## Calculated volume per atom, Young's modulus and density of crystals of three elements

Calculations with LDA in GPAW give the volume per atom, Young's modulus and density of the 15 crystals of three elements shown in the table. The column for mean atomic mass reflects the formula alone, not the calculations.

```
crystal	volume per atom (Å³)	mean atomic mass (u)	Young's modulus (GPa)	density (g/cm³)
AlTlSe2 (I4/mcm)	24.162	97.33	50	6.7
Al4CoOs3 (Im-3m)	12.728	92.19	314	12.0
Mo6SiGe (Pm-3)	14.246	84.55	350	9.9
TaNbP2 (Imm2)	15.227	83.95	309	9.2
GaInAs2 (P3m1)	24.766	83.60	86	5.6
GaInAs2 (P-4m2)	24.698	83.60	87	5.6
ZrPI (P3m1)	25.412	83.03	62	5.4
LiMg2Ag3 (P-3m1)	16.193	63.19	69	6.5
Al4Co3Os (Im-3m)	11.656	59.37	342	8.5
InCuO2 (R-3m)	13.188	52.59	107	6.6
LiAgS (Cmcm)	17.273	48.96	27	4.7
MgZnS2 (P-4m2)	20.127	38.45	68	3.2
AlInO3 (R3c)	9.940	37.96	274	6.3
NaYF4 (R-3m)	12.810	31.31	95	4.1
TiSiO4 (Cmmm)	8.947	23.32	388	4.3
```

- In most cases the Young's modulus is lower where the volume per atom is larger.
- Although the volume per atom of Mo6SiGe is larger than that of AlInO3 (14.246 Å³ against 9.940 Å³), its Young's modulus is higher (350 GPa against 274 GPa).
- The tendency likewise fails for GaInAs2 (P3m1) and LiAgS, since GaInAs2 (P3m1) combines the larger volume per atom, 24.766 Å³ against 17.273 Å³, with a higher Young's modulus, 86 GPa against 27 GPa.